# Distance to the site's neighbours and change in volume per atom of point defects in crystals that contain phosphorus

The table lists 16 point defects in crystals that contain phosphorus with their distance to the site's neighbours and change in volume per atom. We calculate all values with SevenNet-l3i5+D3(BJ) in SevenNet 0.13.0.

| crystal | crystal structure | defect | mean distance to neighbours (Å) | change in volume (%) |
|---|---|---|---|---|
| Sb4AsPS4 | Cm | Cl-doped, cell of 30 atoms | 2.90 | 1.229 |
| AlPS4 | P222 | Br-doped, cell of 24 atoms | 2.69 | 2.385 |
| In2AsP | R3m | Cd-doped, cell of 28 atoms | 2.58 | −0.499 |
| Ga2AsP | R3m | Sn-doped, cell of 28 atoms | 2.58 | 2.047 |
| NaSrIn3P4 | P-43m | Cd-doped, cell of 36 atoms | 2.56 | 0.410 |
| TiPI | P3m1 | Se-doped, cell of 27 atoms | 2.54 | 0.294 |
| CaP | P-62m | Te-doped, cell of 36 atoms | 2.54 | 1.903 |
| Al4In3As4P3 | R3m | Si-doped, cell of 56 atoms | 2.51 | 0.419 |
| AlGa5P6 | P3m1 | Cd-doped, cell of 48 atoms | 2.50 | 0.875 |
| AlGa2SbP2 | Imm2 | Ge-doped, −2.25% biaxial strain in the (001) plane, cell of 30 atoms | 2.50 | 0.149 |
| AlGaSbP | R3m | S-doped, cell of 28 atoms | 2.47 | 0.410 |
| Ga3InP4 | P-43m | 6.25% Si | 2.44 | 0.555 |
| Al5As3P2 | R3m | Zn-doped, cell of 30 atoms | 2.42 | −0.423 |
| Ga5InP6 | P3m1 | 20% Zn | 2.35 | −0.511 |
| Al5As4P | I-4m2 | Be-doped, cell of 50 atoms | 2.28 | −1.306 |
| Al4AsP3 | Amm2 | C-doped, cell of 48 atoms | 2.01 | −2.503 |

As a rule, a larger change in volume per atom comes with a larger distance to the site's neighbours. The rule is a tendency, not a law. An exception is Ga3InP4 with 6.25% Si against Cd-doped In2AsP: Ga3InP4 with 6.25% Si has the larger change in volume per atom of the two (0.555 % against −0.499 %), yet its distance to the site's neighbours of 2.44 Å is smaller than that of Cd-doped In2AsP (2.58 Å).